Listed here are 6 crystals with the Heusler structure that contain nickel with their maximum atomic spin moment and volume per atom, all calculated with PBE using the unnamed plane-wave code.

```
crystal  max. spin moment of an atom (μB)  volume per atom (Å³)
Al2FeNi                               0.3                  11.9
MnNi2Ge                               3.4                  12.2
MnNi2Hg                               3.6                  14.0
MnNi2Sn                               3.5                  13.9
MnInNi2                               3.5                  13.9
VNi2Sn                                0.7                  13.8
```

The values of maximum atomic spin moment span the interval between Al2FeNi, with 0.3 μB, and MnNi2Hg, with 3.6 μB. Where the volume per atom is larger, the maximum atomic spin moment is generally larger too. VNi2Sn is an exception: its volume per atom is larger than that of MnNi2Ge (13.8 Å³ against 12.2 Å³), yet its maximum atomic spin moment is smaller (0.7 μB against 3.4 μB).